Maximum shift of a host atom and outward shift of the neighbours for point defects in crystals that contain arsenic

The table below lists the maximum shift of a host atom and outward shift of the neighbours of 9 point defects in crystals that contain arsenic, calculated with PBEsol in GPAW.

```
crystal     crystal structure                                                                                               defect  max. shift of a host atom (Å)  mean outward shift of neighbours (Å)
AlIn2As3                 P3m1                                                    As-on-In antisite (site 2 of 2), cell of 24 atoms                           0.02                                 -0.01
Sr2AgPtAs2              P-6m2                                                   Ag-on-As antisite (next to 3 Ag), cell of 24 atoms                           0.14                                  0.14
AlGa3Sb3As                R3m                                                    Al-on-Sb antisite (site 2 of 3), cell of 32 atoms                           0.11                                 -0.10
AlGa2As3                 P3m1  Ga-on-As antisite (next to 1 Al and 3 Ga), +3% biaxial strain in the (0001) plane, cell of 24 atoms                           0.07                                  0.01
CaLi2ZrAs4               P4mm                                                                         Zr vacancy, cell of 31 atoms                           0.12                                  0.01
Ga3BAs4                  P3m1                                                           As vacancy (site 3 of 4), cell of 31 atoms                           0.38                                  0.34
AlAs                 wurtzite                                                                         Al vacancy, cell of 35 atoms                           0.33                                 -0.18
Ge3As4                   P31c                                                           As vacancy (site 3 of 4), cell of 27 atoms                           0.61                                 -0.22
Al3AsP2                  P3m1                                                                         As vacancy, cell of 23 atoms                           0.31                                 -0.22
```

At the upper end of the maximum shift of a host atom values is the As vacancy in Ge3As4 with 0.61 Å. At the lower end is the As-on-In antisite in AlIn2As3 with 0.02 Å. I see no clear relation between the outward shift of the neighbours and the maximum shift of a host atom in this table.